Calculated values (PBE, GPAW) of the net spin moment per atom and work function for 17 films that contain copper follow. All calculations use structures relaxed earlier with PBEsol.

```
crystal           crystal structure                     film  net moment per atom (μB)  work function (eV)
FeCu3(110)                        –  10 Å, Fe at the surface                      0.78                 4.0
Al2Co3Cu3(10-10)               R-3m                    4.7 Å                      0.45                 4.4
Co3CuPd2(11-20)                   –   8 Å, Cu at the surface                      0.99                 4.4
CoCu(11-20)                       –   7 Å, Co at the surface                      0.82                 3.9
CoCu3(111)               Cu3Au type                    8.2 Å                      0.34                 4.9
CoCuAg2(110)                   P4mm                    5.8 Å                      0.43                 4.3
NiCu(11-20)                 WC type                    7.4 Å                      0.18                 4.5
MgFeCuMo(110)                  P4mm                    7.5 Å                      0.65                 4.0
CoCuPt(11-20)                  P3m1                    5.3 Å                      0.71                 4.6
Co2Cu3Ru(11-20)                   –   7 Å, Ru at the surface                      0.82                 4.5
Ti4CuSi3(100)                     –  13 Å, Cu at the surface                      0.10                 3.0
Al2CoCu3(11-20)                R-3m                    5.8 Å                      0.18                 4.2
Mg2TiAl3Cu2(001)                  –  14 Å, Ti at the surface                      0.16                 3.0
CuSnO2(100)                    I4mm                    7.7 Å                      0.08                 4.8
Al2CoCu(110)                 P4/mmm                    4.0 Å                      0.16                 4.5
MnCuAs(100)                  P4/nmm                    5.3 Å                      1.16                 4.4
Mn3CuAs2(100)                     –   7 Å, Cu at the surface                      1.31                 4.3
```

Here net spin moment per atom and work function vary without a clear connection. Of all entries, Mn3CuAs2(100) has the largest net spin moment per atom, at 1.31 μB, and CuSnO2(100) the smallest, at 0.08 μB. For the 4 crystals that contain aluminium, the mean net spin moment per atom is 0.24 μB, against 0.64 μB for the others.